A table of ionisation energy and minimum direct gap for films that contain silicon

For this part of the report we calculated the ionisation energy and minimum direct gap of 15 films that contain silicon using HSE06@PBE in GPAW, and the results are collected in the table. All crystal structures come from an earlier relaxation with PBEsol.

| crystal | crystal structure | film | ionisation energy (eV) | minimum direct gap (eV) |
|---|---|---|---|---|
| ZrSiC2(11-20) | P6_3mc | 8.4 Å | 3.623 | 1.08 |
| BaTlSiH(11-20) | P3m1 | 11.3 Å | 3.958 | 1.05 |
| HfSiC2(11-20) | R3m | 9.8 Å | 4.141 | 1.76 |
| SrSiN2(010) | P2_1/c | 10.9 Å | 4.451 | 3.28 |
| Si2Ge3Sn(100) | I-4m2 | 8.1 Å, H-capped | 4.695 | 1.49 |
| Si5Sn(100) | I-4m2 | 5.9 Å, H-capped | 4.919 | 1.73 |
| Si3GeSn2(100) | Imm2 | 4.1 Å, H-capped | 5.230 | 2.11 |
| Si5Ge(100) | I-4m2 | 3.9 Å, H-capped | 5.480 | 2.89 |
| Si3GeC2(100) | C2 | 9.9 Å | 5.532 | 1.07 |
| Si2CN4(010) | P2_1/m | 4.1 Å | 6.415 | 2.18 |
| ZrSiO4(110) | F-43m | 5.8 Å | 6.678 | 3.05 |
| ZnSiS3(010) | Cc | 11.1 Å | 6.713 | 3.17 |
| ZnSiO3(100) | C2/m | 11.8 Å | 7.785 | 3.31 |
| LaTaSi2O8(100) | I-4m2 | 6.9 Å | 8.422 | 5.22 |
| SnSiO4(100) | Pmn2_1 | 5.9 Å | 8.896 | 3.13 |

The minimum direct gap ranges from 1.05 eV for BaTlSiH(11-20) up to 5.22 eV for LaTaSi2O8(100). In general, the minimum direct gap and the ionisation energy go up together, although not in every case.

SrSiN2(010) and Si3GeC2(100) depart from this pattern. The minimum direct gap is larger for SrSiN2(010) (3.28 eV) than for Si3GeC2(100) (1.07 eV), yet the ionisation energy of SrSiN2(010), at 4.451 eV, is lower than the 5.532 eV found for Si3GeC2(100). SrSiN2(010) and ZnSiO3(100) have nearly the same minimum direct gap (3.28 eV and 3.31 eV), but their ionisation energies are clearly different (4.451 eV and 7.785 eV).